Table of maximum atomic spin moment and defect formation energy for hydrogen interstitials

Calculated values of maximum atomic spin moment and defect formation energy for 6 hydrogen interstitials follow. Method: PBEsol. Program: Quantum ESPRESSO 7.5.

```
crystal  crystal structure                            defect  max. spin moment of an atom (μB)  defect formation energy (eV)
TiVO4                 Cmmm  H interstitial, cell of 25 atoms                             0.879                        -0.107
CoNi3           Cu3Au type  H interstitial, cell of 33 atoms                             1.753                         0.013
YVO4              I4_1/amd  H interstitial, cell of 37 atoms                             0.456                         0.835
CrF3                  R-3c  H interstitial, cell of 33 atoms                             2.496                         1.108
MnB2                P6/mmm  H interstitial, cell of 25 atoms                             2.029                         1.985
SrCl2             fluorite  H interstitial, cell of 25 atoms                             0.796                         2.220
```

The largest maximum atomic spin moment belongs to the H interstitial in CrF3 (2.496 μB), the smallest maximum atomic spin moment to the H interstitial in YVO4 (0.456 μB). Across these crystals, maximum atomic spin moment and defect formation energy vary without a clear connection. Defect energies are for neutral defects, with atoms exchanged with the pure elements.